# Calculated lattice parameter a and elastic constant C12 of crystals of the CsCl type

The table that follows gathers 15 crystals of the CsCl type together with their lattice parameter a and elastic constant C12. The values are not measured but calculated, with PBE as implemented in VASP.

| crystal | a (Å) | C12 (GPa) |
|---|---|---|
| SrTl | 4.121 | 19 |
| CaLi | 3.972 | 13 |
| CaTl | 3.904 | 25 |
| KCl | 3.835 | 5 |
| CaHg | 3.802 | 27 |
| YMg | 3.800 | 36 |
| YAg | 3.643 | 53 |
| InCu | 3.296 | 73 |
| CuHg | 3.235 | 85 |
| NiSn | 3.211 | 93 |
| RhGe | 3.079 | 189 |
| AlCu | 2.994 | 121 |
| LiCu | 2.951 | 51 |
| MnNi | 2.921 | 144 |
| BePd | 2.829 | 144 |

There is a tendency, though not a strict one, for the lattice parameter a to decrease as the elastic constant C12 increases. Consider CuHg and LiCu. The elastic constant C12 is 85 GPa for CuHg and 51 GPa for LiCu, so CuHg has the higher elastic constant C12. Its lattice parameter a, however, is larger: 3.235 Å, as against 2.951 Å. No crystal in the table exceeds SrTl in lattice parameter a (4.121 Å), and none falls below BePd (2.829 Å).